This table holds calculated values of the Young's modulus and elastic constant C11 for 12 crystals of four elements, obtained with PBEsol in Quantum ESPRESSO.

| crystal | Young's modulus (GPa) | C11 (GPa) |
|---|---|---|
| Ba2MgWSe6 (Fm-3m) | 43.8 | 79 |
| SrZnNF (P4/nmm) | 77.9 | 151 |
| GaIn2AsP2 (P3m1) | 85.5 | 115 |
| BaTaSbO6 (P312) | 101.4 | 204 |
| ScInCu2O4 (P-3m1) | 115.1 | 206 |
| AlGa2AsP2 (P3m1) | 118.4 | 151 |
| LiZrAlPd (F-43m) | 177.8 | 182 |
| LiTiAlPd (F-43m) | 192.8 | 184 |
| Ba2MgTeO6 (Fm-3m) | 195.7 | 203 |
| SrTi2PbO6 (Fm-3m) | 270.8 | 332 |
| Y2ScAlN4 (R-3m) | 288.7 | 348 |
| AlGaB2N4 (R3m) | 349.1 | 419 |

In most cases, a crystal with a higher elastic constant C11 also has a higher Young's modulus. Compared with LiZrAlPd, BaTaSbO6 has a higher elastic constant C11, 204 GPa against 182 GPa, but a Young's modulus that is lower, 101.4 GPa against 177.8 GPa. ScInCu2O4 and LiTiAlPd form a further exception: ScInCu2O4 has the higher elastic constant C11 (206 GPa against 184 GPa), yet its Young's modulus of 115.1 GPa is lower than the 192.8 GPa of LiTiAlPd. The mean elastic constant C11 is 306 GPa among the 3 crystals that contain nitrogen and 184 GPa among the others. AlGaB2N4 has the highest elastic constant C11 in the table, 419 GPa, and Ba2MgWSe6 has the lowest, 79 GPa.